# Computed volume per atom and density for a set of crystals of space group Cmmm

Using the unnamed code, we computed the volume per atom and density of 9 crystals of space group Cmmm at the PBE level. The results are listed in the table. The column for the mean atomic mass contains values derived from the chemical formulae, not from the calculations.

```
crystal  volume per atom (Å³)  mean atomic mass (u)  density (g/cm³)
K                      100.46                 39.10              0.6
Mg4H                    24.69                 19.65              1.3
Ca3As2                  41.46                 54.02              2.2
Zn3S4                   23.50                 46.34              3.3
B2Se                    11.54                 33.53              4.8
Zr2Ge                   23.73                 85.03              6.0
HfN                     16.26                 96.25              9.8
Hf5C3                   19.53                116.06              9.9
TaH                     11.28                 90.98             13.4
```

With a volume per atom of 100.46 Å³, K stands at the upper end of the range, while TaH, at 11.28 Å³, marks the lower end. For the majority of entries, a crystal whose density is higher than that of another has a smaller volume per atom. This trend is not without exceptions. Hf5C3 has a higher density than B2Se (9.9 g/cm³ against 4.8 g/cm³), yet its volume per atom is larger (19.53 Å³ against 11.54 Å³). Although the atoms in Hf5C3 occupy more room than those in B2Se, the mean atomic mass of Hf5C3 is higher, at 116.06 u compared with 33.53 u. Density being mean atomic mass over volume per atom, this heavier mass is what makes Hf5C3 the denser crystal.

With PBE, volumes typically come out slightly larger than measured, so that densities are slightly underestimated.